# Results for crystals that contain tellurium: elastic constant C44, Debye temperature and bulk modulus

Here we report calculated elastic constant C44, Debye temperature and bulk modulus for 14 crystals that contain tellurium. All values come from PET-MAD-S 1.6 calculations run in UPET.

```
crystal             C44 (GPa)  elastic Debye temperature (K)  bulk modulus (GPa)
Sc2GeTe (R-3m)          53.15                         352.00               62.36
Ni3Sn2Te2 (R-3m)        42.15                         220.01               68.67
Ga2GeTe (I-42d)         39.06                         261.41               54.48
Zn2TeSe (R-3m)          34.82                         272.03               68.07
BeTe (wurtzite)         29.93                         314.34               54.18
Zn5TeS4 (R3m)           28.28                         317.74               67.41
Cd5TeSe4 (I-4m2)        22.12                         180.44               45.30
Zn5Te4Se (R3m)          22.07                         232.75               48.90
Tl2CuAgTe4 (I-4)        20.99                         147.88               42.87
MgZnCd2Te4 (P-4m2)      20.73                         178.48               39.46
AlCuTe2 (R3m)           19.03                         226.82               50.60
CdPbTeSe (R3m)          18.47                         166.58               47.70
InCuTe2 (P3m1)          11.76                         181.86               45.22
Cd5HgTe3S3 (P3m1)        8.10                         157.07               45.05
```

On the whole, the Debye temperature rises with the bulk modulus. The trend does not hold for Ni3Sn2Te2 and BeTe. Although the bulk modulus of Ni3Sn2Te2 is higher (68.67 GPa versus 54.18 GPa), its Debye temperature (220.01 K) is lower than that of BeTe (314.34 K).